## The maximum lasting d-shell moment and quasiparticle mass enhancement of crystals that contain nitrogen

For this report I calculated the maximum lasting d-shell moment and quasiparticle mass enhancement of 16 crystals that contain nitrogen, using PBEsol+DMFT in w2dynamics, and the results are gathered in the table below. All structures had first been relaxed with r2SCAN, and these relaxed structures were then used for the calculations. DMFT describes the paramagnet at 600 K.

```
crystal    structure  max. lasting moment of a d shell (μB)  mass enhancement
Ta2CrRuN2       P4mm                                   1.07             1.752
Nb3VN5            Cm                                   0.59             1.549
ZrHf2VN4        P3m1                                   0.55             1.301
Zr2V2C3N        R-3m                                   0.33             1.330
VW2N3            R32                                   0.24             1.176
V2AlN       P6_3/mmc                                   0.20             1.324
Ti3AlN2     P6_3/mmc                                   0.14             1.180
HfTa2NbN4       Pmm2                                   0.13             1.044
NbCrN         P4/nmm                                   0.12             1.219
ZrHfTiN3        P3m1                                   0.11             1.104
TiMoN           Imma                                   0.11             1.155
Ti3N          P6_322                                   0.10             1.222
Ti2N        I4_1/amd                                   0.10             1.203
TaNb2CN2        Amm2                                   0.09             1.061
Mo3N          P6_322                                   0.08             1.138
VSb3N5            Cm                                   0.04             1.020
```

Of the crystals in the table, Ta2CrRuN2 has the largest maximum lasting d-shell moment (1.07 μB) and VSb3N5 has the smallest maximum lasting d-shell moment (0.04 μB). On the whole, crystals with a larger quasiparticle mass enhancement also have a larger maximum lasting d-shell moment, although the pattern is not perfect. Ti3N and HfTa2NbN4 are a case where the tendency fails, since Ti3N has the larger quasiparticle mass enhancement (1.222 compared with 1.044) but a maximum lasting d-shell moment that is smaller (0.10 μB compared with 0.13 μB).

It should be remembered that these calculations cannot tell us whether every one of these crystals can be made. Some are known only on paper.